For 13 crystals with the Heusler structure, the table gives the minimum optical phonon frequency and volume per atom as we calculate them with PBEsol, using Quantum ESPRESSO 7.5.

```
crystal  min. optical phonon at Γ (cm⁻¹)  volume per atom (Å³)
LiGa2Pd                           149.12                14.030
NbWMo2                            188.76                15.831
Cs2HgTe                            29.80                42.322
NbPtRu2                           115.40                14.864
MgAlRh2                           195.11                13.686
HfGaNi2                           118.29                13.497
LiIn2Pd                           124.25                17.210
Ca2AuAs                            63.74                22.765
YCdAu2                             67.58                20.060
LiAl2Pd                           199.47                13.807
Mg2CdAg                            80.35                18.859
ZrAlCu2                           136.44                14.671
La2MgTl                            77.95                29.814
```

The volume per atom ranges from 13.497 Å³ for HfGaNi2 to 42.322 Å³ for Cs2HgTe. We see volume per atom and minimum optical phonon frequency move in opposite directions in most rows: a crystal with a larger volume per atom usually has a lower minimum optical phonon frequency. NbWMo2 and HfGaNi2 go against this tendency. The volume per atom of NbWMo2 is larger (15.831 Å³ against 13.497 Å³), yet its minimum optical phonon frequency is higher (188.76 cm⁻¹ against 118.29 cm⁻¹). A second exception involves LiIn2Pd and NbPtRu2: LiIn2Pd has the larger volume per atom (17.210 Å³ against 14.864 Å³), yet its minimum optical phonon frequency is higher than that of NbPtRu2 (124.25 cm⁻¹ against 115.40 cm⁻¹). Going down the group in the series LiAl2Pd 13.807 Å³, LiGa2Pd 14.030 Å³, LiIn2Pd 17.210 Å³, the volume per atom increases at every step. The volume per atom of MgAlRh2 is 13.686 Å³ and that of HfGaNi2 is 13.497 Å³, almost the same, yet the minimum optical phonon frequency differs clearly, 195.11 cm⁻¹ against 118.29 cm⁻¹.